Calculated work function and density of states near the Fermi level of films with (10-10) faces

The 18 films with (10-10) faces below are listed with their work function and density of states near the Fermi level, computed by LDA in GPAW 26.7.0. The geometries were taken from a prior relaxation with PBE.

| crystal | crystal structure | film | work function (eV) | DOS within 0.2 eV of the Fermi level (states/eV per atom) |
|---|---|---|---|---|
| InP(10-10) | NiAs type | 6.7 Å | 5.4 | 0.49 |
| FeSe(10-10) | wurtzite | 13.5 Å | 5.2 | 1.22 |
| Mo4AsC3(10-10) | – | 10 Å, As at the surface | 5.2 | 0.60 |
| VMoAs2(10-10) | P-3m1 | 5.7 Å | 5.0 | 0.91 |
| MoC(10-10) | – | 10 Å, C at the surface | 4.8 | 0.41 |
| Al3Cu2(10-10) | P-3m1 | 10.8 Å | 4.8 | 0.38 |
| ReMo(10-10) | R-3m | 6.4 Å | 4.7 | 1.18 |
| FeGe(10-10) | P6/mmm | 7.2 Å | 4.7 | 1.04 |
| Fe3Si2Pb(10-10) | – | 7 Å, Pb at the surface | 4.5 | 1.16 |
| TaVC2(10-10) | R-3m | 3.6 Å | 4.4 | 0.61 |
| TaN(10-10) | P-62m | 15.1 Å | 4.3 | 0.38 |
| TaNb2N3(10-10) | – | 8 Å, Ta at the surface | 4.2 | 0.48 |
| TiAl(10-10) | P-3m1 | 10.2 Å | 4.2 | 1.03 |
| Ta2N(10-10) | CdI2 type | 13.4 Å | 4.2 | 0.57 |
| NbN(10-10) | – | 8 Å, Nb at the surface | 3.9 | 0.48 |
| TaNb3C2(10-10) | – | 11 Å, Ta at the surface | 3.9 | 0.78 |
| Nb2C(10-10) | – | 11 Å, Nb at the surface | 3.6 | 0.72 |
| Na2LiSn(10-10) | P6_3/mmc | 13.0 Å | 3.2 | 0.55 |

For the 3 members that contain iron, the mean density of states near the Fermi level is 1.14 states/eV per atom. For all other members it is 0.64 states/eV per atom. The data show no systematic dependence of density of states near the Fermi level on work function.